**Lattice parameter a and density of crystals with the rutile structure that contain fluorine**

Below are 10 crystals with the rutile structure that contain fluorine. For each one the lattice parameter a and density were calculated with MACE-MPA-0, using MACE.

```
crystal  a (Å)  density (g/cm³)
SnF2     5.569              4.3
CaF2     5.256              2.6
CdF2     5.222              5.1
MnF2     4.994              3.7
VF2      4.895              3.8
FeF2     4.820              4.0
ZnF2     4.815              4.7
CoF2     4.799              4.3
NiF2     4.717              4.7
MgF2     4.701              3.0
```

In this table, knowing the lattice parameter a does not tell us much about the density. SnF2 has the largest lattice parameter a in the table, 5.569 Å. The smallest lattice parameter a belongs to MgF2, with 4.701 Å. Compare NiF2 with MgF2. The lattice parameter a is almost equal, 4.717 Å and 4.701 Å. But the density is 4.7 g/cm³ for NiF2 and 3.0 g/cm³ for MgF2.